Results for crystals that contain niobium: band gaps

We calculated the band gaps of 13 crystals that contain niobium with HSE06 in Quantum ESPRESSO 7.5 and give the results in the table. These values rest on structures relaxed earlier with PBEsol. The mean atomic mass is not a calculated result. It follows directly from the formula.

```json
[
  {"crystal": "KLiNb2O6", "structure": "C2", "mean atomic mass (u)": 32.8, "band gap (eV)": 5.1},
  {"crystal": "LiNbO3", "structure": "R3c", "mean atomic mass (u)": 29.6, "band gap (eV)": 4.9},
  {"crystal": "Li2TaNbO6", "structure": "R3", "mean atomic mass (u)": 38.4, "band gap (eV)": 4.8},
  {"crystal": "NaLiNb2O6", "structure": "R3", "mean atomic mass (u)": 31.2, "band gap (eV)": 4.6},
  {"crystal": "KCaZrNbO6", "structure": "F-43m", "mean atomic mass (u)": 35.9, "band gap (eV)": 3.8},
  {"crystal": "ScNbO4", "structure": "P-4m2", "mean atomic mass (u)": 33.6, "band gap (eV)": 3.3},
  {"crystal": "KLiTaNbO6", "structure": "F-43m", "mean atomic mass (u)": 41.6, "band gap (eV)": 3.3},
  {"crystal": "KNbO3", "structure": "Amm2", "mean atomic mass (u)": 36.0, "band gap (eV)": 3.3},
  {"crystal": "K2TaNbO6", "structure": "Fm-3m", "mean atomic mass (u)": 44.8, "band gap (eV)": 3.2},
  {"crystal": "LiNbCl6", "structure": "R-3", "mean atomic mass (u)": 39.1, "band gap (eV)": 3.2},
  {"crystal": "Ba2ScNbO6", "structure": "Amm2", "mean atomic mass (u)": 50.9, "band gap (eV)": 2.6},
  {"crystal": "Ta2NbVO10", "structure": "Cm", "mean atomic mass (u)": 47.6, "band gap (eV)": 2.5},
  {"crystal": "KNaNb2S6", "structure": "Pmm2", "mean atomic mass (u)": 44.0, "band gap (eV)": 0.4}
]
```

Of the crystals in the table, KLiNb2O6 has the largest band gap, 5.1 eV, and KNaNb2S6 the smallest, 0.4 eV. Sorting by mean atomic mass roughly sorts by band gap as well, but in the opposite direction. This does not hold for Li2TaNbO6 against ScNbO4. With 38.4 u its mean atomic mass is higher than the 33.6 u of ScNbO4, but its band gap is larger: 4.8 eV compared with 3.3 eV. Taking only the 6 crystals that contain lithium, the mean band gap comes to 4.3 eV, against 2.7 eV for the remaining ones.